The following table holds 16 crystals that contain nickel together with their density of states near the Fermi level and formation energy, all calculated by me with PBEsol in GPAW.

| crystal | DOS within 0.2 eV of the Fermi level (states/eV per atom) | formation energy (eV/atom) |
|---|---|---|
| Fe3Ni2Pt (Cmmm) | 0.6 | -0.11 |
| Ni3Mo (Pmmn) | 0.8 | -0.13 |
| LaGaNi4 (P-6m2) | 0.6 | -0.42 |
| Fe4CoNi (Pm) | 0.9 | 0.02 |
| SrTiNi2Sb2 (R3m) | 0.3 | -0.63 |
| FeNi2Pd2Pt (C2) | 1.0 | -0.03 |
| Ni2AuSb (Heusler) | 0.6 | -0.06 |
| Fe2NiPdB4 (Pm) | 0.3 | -0.27 |
| ZnNiCu2 (P4/mmm) | 0.3 | -0.14 |
| NiRuSiGe (Pm) | 0.4 | -0.44 |
| NiS (R3m) | 0.5 | -0.48 |
| TiNiSi2 (P4/mmm) | 0.5 | -0.59 |
| NiGe (P2_13) | 0.4 | -0.24 |
| FeNiBP (Pm) | 0.6 | -0.17 |
| Ni4CuAgSn2 (P4/mmm) | 0.6 | -0.13 |
| ZnNi3C (Pm-3m) | 0.8 | -0.09 |

Among these crystals, the formation energy of Fe4CoNi is highest, at 0.02 eV/atom, while that of SrTiNi2Sb2 is lowest, at -0.63 eV/atom. In most cases, the crystal with the higher formation energy also has the higher density of states near the Fermi level.

One counterexample is ZnNiCu2 compared with NiS. Its formation energy is higher (-0.14 eV/atom versus -0.48 eV/atom), while its density of states near the Fermi level is lower (0.3 states/eV per atom versus 0.5 states/eV per atom). A further exception is Fe2NiPdB4 against TiNiSi2: Fe2NiPdB4 has the higher formation energy (-0.27 eV/atom versus -0.59 eV/atom), but its density of states near the Fermi level is lower, at 0.3 states/eV per atom compared with 0.5 states/eV per atom. Of the crystals in the table, 5 contain iron. Their mean formation energy is -0.11 eV/atom, against -0.30 eV/atom for the remaining ones.